### Computed maximum gap near the Fermi level, maximum shift of a host atom and outward shift of the neighbours for a set of point defects in crystals that contain arsenic

Below are 10 point defects in crystals that contain arsenic with their maximum gap near the Fermi level, maximum shift of a host atom and outward shift of the neighbours. All values were calculated with r2SCAN+D4 using the unnamed code.

| crystal | crystal structure | defect | max. gap near the Fermi level (eV) | max. shift of a host atom (Å) | mean outward shift of neighbours (Å) |
|---|---|---|---|---|---|
| Ga5As4P | Imm2 | P-on-As antisite (site 2 of 2), cell of 30 atoms | 1.3 | 0.066 | -0.063 |
| Ga7As3P4 | R3 | Ga vacancy (site 3 of 3), cell of 41 atoms | 1.6 | 0.150 | -0.143 |
| Cu2AgAsS4 | I-42m | S-on-As antisite, cell of 40 atoms | 0.3 | 0.108 | 0.039 |
| RbAsF6 | R-3 | F vacancy, cell of 23 atoms | 2.8 | 0.189 | -0.052 |
| NaLiAsPN4 | I-4 | Li vacancy, cell of 31 atoms | 4.5 | 0.089 | 0.083 |
| Ga4In3As2P5 | Cm | P vacancy (site 3 of 5), cell of 27 atoms | 0.2 | 0.474 | -0.192 |
| Al2GaAs2P | P3m1 | P-on-Ga antisite, cell of 24 atoms | 0.3 | 0.070 | 0.057 |
| Ga4SbAsP2 | I-4 | Ga-on-As antisite, cell of 40 atoms | 0.9 | 0.156 | -0.011 |
| In4AsPO10 | P1 | In vacancy (site 4 of 4), cell of 31 atoms | 0.7 | 0.886 | 0.098 |
| InAs | zinc blende | As vacancy, cell of 31 atoms | 0.5 | 0.291 | -0.291 |

Knowing the maximum gap near the Fermi level of a crystal in this table says little about its maximum shift of a host atom. The 3 crystals that contain indium have a mean maximum gap near the Fermi level of 0.5 eV, the others one of 1.7 eV.